Calculated elastic constant C33 and formation energy of crystals that contain hafnium

Using PET-OMat-S in UPET, we calculated the elastic constant C33 and formation energy of 7 crystals that contain hafnium, and the results are collected in the table below.

\begin{tabular}{lrrr}
\hline
crystal & structure & C33 (GPa) & formation energy (eV/atom) \\
\hline
HfTaSi2 & R-3m & 162.79 & -0.3236 \\
Hf3CN & R-3 & 364.30 & -1.1067 \\
Hf6TaC4N3 & R3m & 445.43 & -1.2540 \\
ZrHfNbN3 & P-3m1 & 366.05 & -1.5372 \\
SrHfBi2Sb4 & P4/mmm & 69.74 & -0.1833 \\
Hf2Nb2AlN5 & I4/mmm & 472.82 & -1.2996 \\
HfTiMoN3 & P3m1 & 356.88 & -1.2481 \\
\hline
\end{tabular}

On the whole, crystals with a higher formation energy have a lower elastic constant C33, though the rule is not strict. The comparison of Hf3CN with HfTiMoN3 goes against the trend. With -1.1067 eV/atom to -1.2481 eV/atom, Hf3CN has the higher formation energy, but with 364.30 GPa to 356.88 GPa, its elastic constant C33 is the higher of the two. For formation energy, SrHfBi2Sb4 sits at the upper end of the table with -0.1833 eV/atom and ZrHfNbN3 at the lower end with -1.5372 eV/atom.